Here are 16 crystals of three elements. The estimated Vickers hardness and linear thermal expansion coefficient at 300 K in each row come from PBEsol calculations run in VASP.

```
crystal   structure  estimated Vickers hardness (GPa)  linear thermal expansion at 300 K (×10⁻⁶/K)
GaIn2Sb3       P3m1                               3.4                                         6.08
Ga4SbAs3       P3m1                               5.6                                         6.01
Ga4SbP3       P-43m                               6.8                                         5.65
Ga3AsP2       I-4m2                               7.5                                         5.45
Ga2InP3       I-4m2                               6.6                                         4.89
In2AsP        P-4m2                               4.3                                         4.79
In3SbP2       I-4m2                               4.0                                         4.77
In4AsP3         R3m                               4.7                                         4.72
InB3N4        P-43m                              22.8                                         4.72
In2AsP         P3m1                               4.3                                         4.51
B6Sb5As          Cm                              13.7                                         4.45
GaInN2         P3m1                              10.8                                         4.25
GaIn3N4       P-4m2                               9.3                                         4.04
AlB2P3         Imm2                              14.0                                         3.10
AlB3N4        P-43m                              36.6                                         2.57
AlB2N3       Cmc2_1                              32.9                                         2.20
```

The linear thermal expansion coefficient at 300 K ranges from 2.20 ×10⁻⁶/K for AlB2N3 up to 6.08 ×10⁻⁶/K for GaIn2Sb3. Crystals with a higher estimated Vickers hardness mostly have a smaller linear thermal expansion coefficient at 300 K. Compare Ga3AsP2 and In2AsP (P3m1). The estimated Vickers hardness of Ga3AsP2 is higher, 7.5 GPa against 4.3 GPa, but its linear thermal expansion coefficient at 300 K is larger: 5.45 ×10⁻⁶/K against 4.51 ×10⁻⁶/K. Averaged over the 3 crystals that contain aluminium, the linear thermal expansion coefficient at 300 K is 2.62 ×10⁻⁶/K. Over the remaining ones it is 4.95 ×10⁻⁶/K.